Calculated values of lattice parameter a, minimum optical phonon frequency and maximum zone-centre phonon frequency without LO shift follow for 13 crystals with the Heusler structure. Method: PET-MAD-S 1.6. Program: UPET.

| crystal | a (Å) | min. optical phonon at Γ (cm⁻¹) | max. phonon at Γ, no LO shift (cm⁻¹) |
|---|---|---|---|
| PtRu2W | 6.167 | 61.99 | 161.39 |
| Li2CdPb | 6.793 | 64.46 | 287.52 |
| Li2CdSn | 6.653 | 77.55 | 309.82 |
| Li2CdGe | 6.391 | 84.69 | 334.69 |
| Zn2CuAu | 6.092 | 99.41 | 166.09 |
| ScAg2Au | 6.610 | 102.47 | 192.39 |
| Li2MgHg | 6.549 | 118.03 | 354.45 |
| LuInCu2 | 6.491 | 120.47 | 163.99 |
| Li2MgPb | 6.765 | 129.47 | 324.65 |
| LiCdPd2 | 6.281 | 129.91 | 328.20 |
| LiGa2Pd | 6.118 | 135.81 | 354.46 |
| Li2MgIn | 6.667 | 141.10 | 341.25 |
| LiCrRu2 | 5.797 | 154.07 | 507.25 |

Crystals with a higher minimum optical phonon frequency mostly have a higher maximum zone-centre phonon frequency without LO shift as well. LuInCu2 and Li2CdSn go against this. LuInCu2 has the higher minimum optical phonon frequency (120.47 cm⁻¹ against 77.55 cm⁻¹), yet its maximum zone-centre phonon frequency without LO shift is lower: 163.99 cm⁻¹ against 309.82 cm⁻¹. The same kind of exception occurs for LiCdPd2 and Li2MgHg. LiCdPd2 has the higher minimum optical phonon frequency, 129.91 cm⁻¹ compared with 118.03 cm⁻¹. Its maximum zone-centre phonon frequency without LO shift, however, is lower, 328.20 cm⁻¹ compared with 354.45 cm⁻¹.